**Computed work function and density of states near the Fermi level for films that contain palladium**

Using VASP, LDA calculations were carried out for 9 films that contain palladium. The table holds their calculated work function and density of states near the Fermi level. The geometries came from an earlier relaxation with PBE.

```
crystal,crystal structure,film,work function (eV),DOS within 0.2 eV of the Fermi level (states/eV per atom)
PdPtSi2(010),Pmc2_1,12.2 Å,5.1,0.45
Pd2TeSe(11-20),P-6m2,6.1 Å,5.1,0.50
TaPd3(100),I4/mmm,5.9 Å,4.9,0.80
ZnPd(101),P4/mmm,4.4 Å,4.9,0.32
Fe3CoPd(0001),–,"8 Å, Pd at the surface",4.8,1.13
PdGe(001),Pnma,12.7 Å,4.8,0.49
PdPtSn8(100),C222,13.1 Å,4.4,0.52
PdPb2(101),I4/mcm,9.1 Å,4.3,0.59
LaPd3(111),Cu3Au type,12.2 Å,4.0,0.33
```

No clear relation between the density of states near the Fermi level and the work function appeared in this table.